The Poisson's ratio, Debye temperature and shear modulus shown for these 13 crystals of space group I-42d come from SevenNet-l3i5 calculations run in SevenNet. No calculation is needed for the mean atomic mass, which the formula fixes.

```json
[
  {"crystal": "GeSn2N4", "Poisson's ratio": 0.299, "mean atomic mass (u)": 52.3, "elastic Debye temperature (K)": 437.0, "shear modulus (GPa)": 63.8},
  {"crystal": "ZnBeS2", "Poisson's ratio": 0.285, "mean atomic mass (u)": 34.6, "elastic Debye temperature (K)": 437.3, "shear modulus (GPa)": 38.8},
  {"crystal": "CuGeP2", "Poisson's ratio": 0.376, "mean atomic mass (u)": 49.5, "elastic Debye temperature (K)": 302.0, "shear modulus (GPa)": 24.9},
  {"crystal": "ZnSnAs2", "Poisson's ratio": 0.340, "mean atomic mass (u)": 83.5, "elastic Debye temperature (K)": 207.3, "shear modulus (GPa)": 17.9},
  {"crystal": "MgHfAs2", "Poisson's ratio": 0.412, "mean atomic mass (u)": 88.2, "elastic Debye temperature (K)": 156.3, "shear modulus (GPa)": 10.3},
  {"crystal": "CdSnAs2", "Poisson's ratio": 0.348, "mean atomic mass (u)": 95.2, "elastic Debye temperature (K)": 188.5, "shear modulus (GPa)": 16.2},
  {"crystal": "Ga2AsP", "Poisson's ratio": 0.279, "mean atomic mass (u)": 61.3, "elastic Debye temperature (K)": 324.2, "shear modulus (GPa)": 34.6},
  {"crystal": "MgSiN2", "Poisson's ratio": 0.266, "mean atomic mass (u)": 20.1, "elastic Debye temperature (K)": 843.3, "shear modulus (GPa)": 97.9},
  {"crystal": "MgSiAs2", "Poisson's ratio": 0.344, "mean atomic mass (u)": 50.6, "elastic Debye temperature (K)": 279.1, "shear modulus (GPa)": 20.2},
  {"crystal": "CdSiAs2", "Poisson's ratio": 0.345, "mean atomic mass (u)": 72.6, "elastic Debye temperature (K)": 231.1, "shear modulus (GPa)": 19.7},
  {"crystal": "In2SnTe", "Poisson's ratio": 0.411, "mean atomic mass (u)": 119.0, "elastic Debye temperature (K)": 106.6, "shear modulus (GPa)": 5.8},
  {"crystal": "CdSiSb2", "Poisson's ratio": 0.359, "mean atomic mass (u)": 96.0, "elastic Debye temperature (K)": 169.5, "shear modulus (GPa)": 12.9},
  {"crystal": "MgSiP2", "Poisson's ratio": 0.318, "mean atomic mass (u)": 28.6, "elastic Debye temperature (K)": 432.1, "shear modulus (GPa)": 28.8}
]
```

At 843.3 K, the Debye temperature of MgSiN2 is the highest in the table. That of In2SnTe, at 106.6 K, is the lowest. In most cases, a crystal with a higher Debye temperature also has a higher shear modulus. Compared with GeSn2N4, ZnBeS2 has the higher Debye temperature (437.3 K against 437.0 K) and still the lower shear modulus (38.8 GPa against 63.8 GPa). With one element replaced by the next in its group, the Debye temperature drops each time: MgSiN2 843.3 K, MgSiP2 432.1 K, MgSiAs2 279.1 K.